## Table of defect formation energy and maximum gap near the Fermi level: point defects in crystals that contain selenium

For 14 point defects in crystals that contain selenium, the defect formation energy and maximum gap near the Fermi level were calculated with PBEsol using Quantum ESPRESSO 7.5, and the table gives the results.

```
crystal     crystal structure                                                                       defect  defect formation energy (eV)  max. gap near the Fermi level (eV)
Mg2Zn2SeS3               P3m1                   Mg-on-Zn antisite (next to 1 S and 3 Se), cell of 32 atoms                          -1.0                               1.975
Cs2Se                    Pnma                                            Se interstitial, cell of 25 atoms                           3.1                               1.963
La2SeO2                  C2/m         O vacancy, +1% biaxial strain in the (10-10) plane, cell of 29 atoms                           6.3                               1.640
Zn2CdSeS2                Imm2                                          Zn-on-Cd antisite, cell of 30 atoms                          -0.3                               1.185
Zn2TeSe                   R3m  Se interstitial, +0.5% biaxial strain in the (0001) plane, cell of 29 atoms                           1.5                               0.892
Bi2SeO2                I4/mmm                                            Se interstitial, cell of 26 atoms                           2.3                               0.690
Sc2Se3                    R-3                                            Sc interstitial, cell of 41 atoms                          -2.1                               0.614
Zn3TeSeS                 P3m1                                          Zn-on-Te antisite, cell of 24 atoms                           3.0                               0.600
MoTeSe                      –                                   Mo-on-Se antisite, sheet, cell of 36 atoms                           5.4                               0.588
Sc2Te2Se                    –                     Se-on-Te antisite (6-fold site), sheet, cell of 35 atoms                          -0.7                               0.574
Cd2TeSe                 P-4m2     Se interstitial, +2% biaxial strain in the (001) plane, cell of 33 atoms                           0.8                               0.561
BiSbTe2Se                   –                                   Te-on-Sb antisite, sheet, cell of 20 atoms                           1.0                               0.239
Zn6TeSe3S2               P3m1                             S-on-Se antisite (site 1 of 3), cell of 36 atoms                          -0.3                               0.235
Se                     P3_221                                            Li interstitial, cell of 28 atoms                          -0.5                               0.202
```

Across the table, the defect formation energy says little about the maximum gap near the Fermi level. The maximum gap near the Fermi level ranges from 0.202 eV for the Li interstitial in Se to 1.975 eV for the Mg-on-Zn antisite in Mg2Zn2SeS3. Split by whether they contain tellurium, the crystals differ in mean maximum gap near the Fermi level: 0.527 eV for those 7, 1.181 eV for the others. The energies describe neutral defects, with atoms exchanged with the pure elements.